Listed below are 13 crystals of three elements with their bulk modulus and maximum zone-centre phonon frequency without LO shift. All values were computed with MACE-MPA-0 using MACE 0.3.16.

| crystal | bulk modulus (GPa) | max. phonon at Γ, no LO shift (cm⁻¹) |
|---|---|---|
| MnCoPt6 (Pmm2) | 211.3 | 188.3 |
| TaFeSb (half-Heusler) | 226.4 | 188.9 |
| Ta3SnSe6 (P6_3/mcm) | 58.1 | 241.1 |
| TiCo6Mo (P-6m2) | 196.8 | 248.0 |
| In3As2P (Pmm2) | 58.3 | 310.9 |
| TiTaGe (P-62m) | 195.4 | 313.5 |
| AlGaIr2 (P4/mmm) | 254.8 | 337.4 |
| Al7Si7Ge2 (P3m1) | 57.3 | 414.5 |
| Zn2CuO3 (P6_3mc) | 126.5 | 469.4 |
| FeCoB (Pbcm) | 233.8 | 534.8 |
| V3CN2 (Amm2) | 252.4 | 626.4 |
| Al2CS (I-42d) | 116.0 | 644.3 |
| BPC2 (P222_1) | 164.0 | 646.6 |

The maximum zone-centre phonon frequency without LO shift does not follow the bulk modulus in any consistent way here. AlGaIr2 (bulk modulus 254.8 GPa) and V3CN2 (bulk modulus 252.4 GPa) are nearly equal in bulk modulus but not in maximum zone-centre phonon frequency without LO shift, which is 337.4 cm⁻¹ for AlGaIr2 and 626.4 cm⁻¹ for V3CN2. Extremes of bulk modulus: maximum 254.8 GPa (AlGaIr2), minimum 57.3 GPa (Al7Si7Ge2).